### Crystals that contain gallium: minimum direct gap and mean nearest-neighbour distance

For 10 crystals that contain gallium, we calculated minimum direct gap and mean nearest-neighbour distance with PBE in CP2K 2026.2. The results are in the table.

```
crystal,minimum direct gap (eV),mean nearest-neighbour distance (Å)
GaInTeS (Pm),1.13,2.5574
Ga3AsP2 (I-4m2),0.93,2.4119
Al3GaAs2P2 (Pm),1.60,2.4083
Al2Ga5InP8 (Cm),1.14,2.3946
YSc3GaN5 (Cm),1.20,2.1974
Y2GaInN4 (P-42m),0.43,2.1191
LuGa2InO6 (P-3m1),1.69,2.0222
ScGaN2 (Cm),2.76,2.0189
AlGaIn2N4 (Pc),0.77,1.9980
Ga3AsN4 (P3m1),0.74,1.9849
```

ScGaN2 has the largest minimum direct gap, at 2.76 eV. Y2GaInN4 has the smallest minimum direct gap, at 0.43 eV. Knowing the minimum direct gap of a crystal here does not tell much about its mean nearest-neighbour distance.